## Results for crystals that contain oxygen: volume per atom and density

Here you find 19 crystals that contain oxygen. For each of them, the volume per atom and density were calculated with SevenNet-l3i5+D3(BJ) in SevenNet, and the table shows the results.

| crystal | structure | volume per atom (Å³) | density (g/cm³) |
|---|---|---|---|
| Gd2SeO2 | P-3m1 | 17.78 | 7.947 |
| Zr2HfO6 | P-3m1 | 11.04 | 7.634 |
| LuBiS2O | P4/nmm | 20.56 | 7.495 |
| HfSiO4 | Cmmm | 10.19 | 7.346 |
| SrCd3O4 | R-3m | 14.13 | 7.183 |
| Ag2O | Pn-3m | 18.28 | 7.017 |
| HgAs2O6 | P-31m | 11.79 | 6.986 |
| CaHfO3 | Pnma | 12.68 | 6.983 |
| Sr2HfSnO6 | I4/m | 13.60 | 6.941 |
| Ta3NbO10 | Pm | 14.12 | 6.685 |
| ScZr2TaO8 | I-4 | 11.24 | 6.606 |
| ScInO3 | P3m1 | 11.92 | 5.791 |
| SrZrO3 | Pnma | 14.07 | 5.354 |
| Zr2SiGeO8 | Pm | 10.87 | 5.232 |
| ZrSiO4 | Cmmm | 10.51 | 4.828 |
| BaSr2P2O8 | R-3m | 13.45 | 4.774 |
| Sr4As2O | I4/mmm | 27.04 | 4.530 |
| Ge2CO6 | C2 | 11.34 | 4.120 |
| SnSiO4 | F-43m | 22.61 | 2.580 |

In this table, the density and the volume per atom show no clear relation. In these units the relation is simple. Density in g/cm³ equals 1.6605 times the mean atomic mass in u divided by the volume per atom in Å³.